Calculated maximum atomic spin moment and Fermi velocity for crystals of space group Imm2

Here are 8 crystals of space group Imm2 together with their maximum atomic spin moment and Fermi velocity. These values are calculated, not measured: the method is WC, and the program is FLEUR. The structures used here were relaxed beforehand with PBEsol. The mean atomic mass is not a result of the calculations. It follows directly from the chemical formula.

```json
[
  {"crystal": "FeNiPd", "max. spin moment of an atom (μB)": 2.9, "mean atomic mass (u)": 73.65, "mean Fermi velocity (×10⁵ m/s)": 3.78},
  {"crystal": "Co3Pd", "max. spin moment of an atom (μB)": 1.8, "mean atomic mass (u)": 70.80, "mean Fermi velocity (×10⁵ m/s)": 3.39},
  {"crystal": "FeNiPt", "max. spin moment of an atom (μB)": 2.8, "mean atomic mass (u)": 103.21, "mean Fermi velocity (×10⁵ m/s)": 3.35},
  {"crystal": "FeCoPt", "max. spin moment of an atom (μB)": 2.7, "mean atomic mass (u)": 103.29, "mean Fermi velocity (×10⁵ m/s)": 2.74},
  {"crystal": "FeCoPd", "max. spin moment of an atom (μB)": 2.8, "mean atomic mass (u)": 73.73, "mean Fermi velocity (×10⁵ m/s)": 2.53},
  {"crystal": "CoNiCu2", "max. spin moment of an atom (μB)": 1.6, "mean atomic mass (u)": 61.18, "mean Fermi velocity (×10⁵ m/s)": 2.47},
  {"crystal": "FeCoNi", "max. spin moment of an atom (μB)": 2.5, "mean atomic mass (u)": 57.82, "mean Fermi velocity (×10⁵ m/s)": 2.44},
  {"crystal": "Ni3Pd", "max. spin moment of an atom (μB)": 0.7, "mean atomic mass (u)": 70.62, "mean Fermi velocity (×10⁵ m/s)": 1.94}
]
```

- The largest maximum atomic spin moment in the table belongs to FeNiPd (2.9 μB). The smallest belongs to Ni3Pd (0.7 μB).
- There is a clear tendency here: where the Fermi velocity is higher, the maximum atomic spin moment is usually larger too.
- A departure from this is found for Co3Pd and FeCoPd. Although the Fermi velocity of Co3Pd is higher (3.39 ×10⁵ m/s versus 2.53 ×10⁵ m/s), its maximum atomic spin moment is smaller (1.8 μB versus 2.8 μB).